Computed effective electron mass, mean nearest-neighbour distance, band gap and density of crystals that contain scandium

For 13 crystals that contain scandium, the table gives the effective electron mass, mean nearest-neighbour distance, band gap and density that VASP 6.6.1 yields at the r2SCAN level.

| crystal | electron mass (mₑ) | mean nearest-neighbour distance (Å) | band gap (eV) | density (g/cm³) |
|---|---|---|---|---|
| ScAg2AsS4 (P2/m) | 0.20 | 2.63 | 0.40 | 5.0 |
| ScGa2InS6 (P-3m1) | 0.14 | 2.45 | 0.42 | 3.9 |
| ScAg3Bi2Se6 (P-3m1) | 0.16 | 2.85 | 0.88 | 7.3 |
| YSc2InN4 (P2/m) | 0.33 | 2.29 | 1.21 | 5.8 |
| LaSc2SbO6 (R32) | 0.47 | 2.13 | 1.34 | 5.7 |
| Sc3In2N5 (R3m) | 0.25 | 2.12 | 1.38 | 4.8 |
| Sc3B5N8 (Cm) | 1.29 | 1.58 | 2.14 | 3.3 |
| LaScTiSnO6 (F-43m) | 0.95 | 2.13 | 2.71 | 5.8 |
| MgSc2O4 (R3m) | 0.81 | 2.02 | 3.34 | 3.5 |
| MgSc2HfO6 (Imm2) | 0.95 | 2.01 | 3.58 | 5.4 |
| Lu2YSc3O9 (P3m1) | 1.38 | 2.18 | 3.84 | 6.6 |
| LaScAl2O6 (P-3m1) | 2.23 | 1.93 | 4.03 | 4.7 |
| LuScSi2O7 (C2) | 2.13 | 1.72 | 5.26 | 4.9 |

ScAg3Bi2Se6 shows the largest mean nearest-neighbour distance in the table (2.85 Å), while Sc3B5N8 shows the smallest (1.58 Å). Crystals with a larger effective electron mass mostly have a smaller mean nearest-neighbour distance. An exception is Lu2YSc3O9, whose effective electron mass of 1.38 mₑ is larger than that of MgSc2O4 (0.81 mₑ), while its mean nearest-neighbour distance, 2.18 Å, is larger than that of MgSc2O4, 2.02 Å.